Below are 17 phosphorus-doped crystals that contain oxygen. For each, the gap between filled and empty levels and change in volume per atom were calculated with r2SCAN+rVV10, using the unnamed plane-wave code.

| crystal | crystal structure | defect | gap between filled and empty levels (eV) | change in volume (%) |
|---|---|---|---|---|
| Y3BiO3 | C2/m | P-doped, cell of 28 atoms | 0.000 | 3.9 |
| GeO2 | P4_12_12 | P-doped, cell of 24 atoms | 0.000 | 0.8 |
| YCuO2 | R-3m | P-doped, cell of 52 atoms | 0.000 | 1.6 |
| Ba4Zr3O10 | I4/mmm | P-doped, cell of 34 atoms | 0.000 | 3.7 |
| GeNi2O4 | spinel | P-doped, cell of 56 atoms | 0.000 | 2.2 |
| BaSr2MgGe2O8 | P-3m1 | P-doped, cell of 28 atoms | 0.000 | 4.5 |
| Y2O3 | P-3m1 | P-doped, cell of 45 atoms | 0.597 | 3.1 |
| Sc2O3 | C2/m | P-doped, cell of 45 atoms | 0.676 | 2.9 |
| Ca2SnO4 | Pbam | P-doped, cell of 28 atoms | 0.710 | 5.4 |
| YVO4 | I4_1/a | P-doped, cell of 24 atoms | 0.738 | 5.6 |
| Sr3Ti2O7 | I4/mmm | P-doped, cell of 48 atoms | 0.774 | 3.3 |
| TiZnO3 | R3c | P-doped, cell of 40 atoms | 1.044 | 4.1 |
| Ga4GeO8 | C2/m | P-doped, cell of 39 atoms | 1.194 | 2.1 |
| ZrO2 | I4_1/amd | P-doped, cell of 30 atoms | 1.201 | 2.7 |
| Sc2Ge2O7 | C2/m | P-doped, cell of 33 atoms | 1.237 | 3.7 |
| LiNbO3 | R-3 | P-doped, cell of 40 atoms | 1.239 | 6.8 |
| BiFeO3 | R3c | P-doped, cell of 40 atoms | 1.783 | 1.0 |

Knowing the gap between filled and empty levels of a crystal in this table does not tell us much about its change in volume per atom. The change in volume per atom reaches its maximum for P-doped LiNbO3 and its minimum for P-doped GeO2. The two values are 6.8 % and 0.8 %.